# Calculated maximum atomic spin moment, change in volume per atom and distance to the site's neighbours of point defects in crystals that contain chlorine

For 15 point defects in crystals that contain chlorine, the maximum atomic spin moment, change in volume per atom and distance to the site's neighbours were calculated with PBE+D3(BJ), using VASP, and are collected in the table below.

```
crystal  crystal structure                                              defect  max. spin moment of an atom (μB)  change in volume (%)  mean distance to neighbours (Å)
AlClO                 Pmmn                           P-doped, cell of 24 atoms                              0.29                 5.404                            2.397
MnCl2             P4_2/nmc                          In-doped, cell of 24 atoms                              4.28                 3.843                            2.597
BiSCl                 Pnma                          Sb-doped, cell of 24 atoms                              0.17                 3.090                            2.998
ZrTiCl6              P-31m                                            16.7% Se                              0.05                 2.791                            2.490
CdCl2                 R-3m                                            8.33% Sb                              0.36                 1.974                            2.870
ZrHfCl8                 P2                          Te-doped, cell of 30 atoms                              0.44                 1.866                            2.928
SbI3Cl8                P-1                                            8.33% Se                              0.17                 1.032                            2.488
ZrNCl                 R-3m                          Se-doped, cell of 24 atoms                              0.30                 0.699                            2.999
BeCl2                 Ibam                                              25% Se                              0.51                 0.326                            2.204
NiCl2                 R-3m  4.17% Se, −4.5% biaxial strain in the (0001) plane                              1.42                 0.229                            2.357
ScCl3                  R-3                                            12.5% Zr                              0.48                 0.026                            2.525
MgCl2                 R-3m    3.12% Se, +2% biaxial strain in the (0001) plane                              0.48                -0.117                            2.614
HfCl4                 P2/c                           S-doped, cell of 30 atoms                              0.47                -0.340                            2.575
ZrCl4                 P2/c                           S-doped, cell of 30 atoms                              0.48                -0.355                            2.604
SrSnNCl                R3m                                            14.3% Tl                              0.10                -1.030                            2.876
```

In this table, the maximum atomic spin moment and the change in volume per atom show no clear relation to each other.